r2SCAN calculations in the unnamed code supplied the ionisation energy, electron affinity and minimum direct gap of the 16 films with (10-10) faces in the following table. The structures used here come from an earlier relaxation carried out with PBE.

| crystal | crystal structure | film | ionisation energy (eV) | electron affinity (eV) | minimum direct gap (eV) |
|---|---|---|---|---|---|
| CaLiAs(10-10) | P-62m | 6.2 Å | 3.183 | 2.329 | 0.9 |
| Mg2Zn3SnSe3S3(10-10) | P31m | 18.1 Å | 4.976 | 3.328 | 1.7 |
| Al5InN6(10-10) | P31m | 14.4 Å | 6.245 | 3.337 | 2.9 |
| SiGe(10-10) | R-3m | 6.9 Å, H-capped | 5.028 | 3.342 | 1.7 |
| ZnS(10-10) | P6_3mc | 6.7 Å | 6.191 | 3.587 | 2.6 |
| MgZn4O5(10-10) | – | 14 Å, Mg at the surface | 5.304 | 3.790 | 1.5 |
| AlGa5N6(10-10) | P31m | 14.4 Å | 6.144 | 3.795 | 2.3 |
| CdPbTe2(10-10) | R-3m | 5.2 Å | 4.820 | 3.919 | 0.9 |
| Ge(10-10) | R-3 | 6.5 Å, H-capped | 5.013 | 3.938 | 1.1 |
| Ga6Sb3AsP2(10-10) | P31m | 12.5 Å | 4.844 | 3.990 | 0.9 |
| HgTe(10-10) | P3_221 | 5.5 Å | 4.536 | 4.114 | 0.6 |
| Cd6TeSe2S3(10-10) | P31m | 13.0 Å | 5.958 | 4.286 | 1.7 |
| CdS(10-10) | wurtzite | 14.5 Å | 6.213 | 4.470 | 1.7 |
| MgZn3Cd2O6(10-10) | – | 10 Å, Cd at the surface | 5.957 | 4.471 | 1.5 |
| Ga5InAs3P3(10-10) | P31m | 6.0 Å | 5.728 | 4.499 | 1.6 |
| ZnO(10-10) | – | 14 Å, Zn at the surface | 6.018 | 4.809 | 1.2 |

Sorting the table by minimum direct gap shows the ionisation energy increasing for the most part. An exception is Mg2Zn3SnSe3S3(10-10): its minimum direct gap is larger than that of ZnO(10-10) (1.7 eV against 1.2 eV), yet its ionisation energy is lower (4.976 eV against 6.018 eV).